Comparison of point defects in crystals that contain tin by change in volume per atom, distance to the site's neighbours and maximum gap near the Fermi level

We calculate change in volume per atom, distance to the site's neighbours and maximum gap near the Fermi level for 6 point defects in crystals that contain tin with rVV10, using the unnamed code, and list them below.

```
crystal     crystal structure                      defect  change in volume (%)  mean distance to neighbours (Å)  max. gap near the Fermi level (eV)
Sn3F8                  P2_1/c  In-doped, cell of 44 atoms                -1.342                            2.126                                2.97
SnPb3O4                  I4mm  Sb-doped, cell of 32 atoms                -1.682                            2.118                                0.82
Ge4SnTe4S                 R3m  Br-doped, cell of 30 atoms                -0.963                            3.037                                0.66
Ge2Sn2Se3S                 Pm                    12.5% Tl                -0.301                            3.098                                0.56
SnS2                CdI2 type                      25% Li                -7.452                            2.664                                0.43
CdSn5S6                    Pm  In-doped, cell of 24 atoms                -0.969                            2.749                                0.24
```

A larger change in volume per atom mostly goes with a larger distance to the site's neighbours. Exceptions exist, among them In-doped Sn3F8 and SnS2 with 25% Li. The change in volume per atom of In-doped Sn3F8 is larger (-1.342 % versus -7.452 %), while its distance to the site's neighbours is smaller (2.126 Å versus 2.664 Å). The change in volume per atom is largest for Ge2Sn2Se3S with 12.5% Tl, at -0.301 %, and smallest for SnS2 with 25% Li, at -7.452 %.